## Calculated density and shear modulus of crystals of space group Fmmm

For 10 crystals of space group Fmmm, the density and shear modulus were calculated with SevenNet-0, using SevenNet. The results are given in the table below.

| crystal | density (g/cm³) | shear modulus (GPa) |
|---|---|---|
| TiSiO4 | 1.797 | 19.2 |
| YScAl2N4 | 4.596 | 99.5 |
| Cs2NiPd2Se4 | 5.331 | 6.0 |
| Li2CuAuO2 | 6.765 | 27.6 |
| Ti3Mn4Mo | 7.177 | 59.7 |
| HfTi3Mn4 | 7.965 | 35.1 |
| Fe4Ni | 8.236 | 51.3 |
| TaW2Si6 | 9.385 | 64.4 |
| NbMo2 | 9.439 | 31.2 |
| TaW6 | 18.465 | 32.0 |

The shear modulus ranges from 6.0 GPa for Cs2NiPd2Se4 to 99.5 GPa for YScAl2N4. In this table, the density and the shear modulus show no clear relation to each other.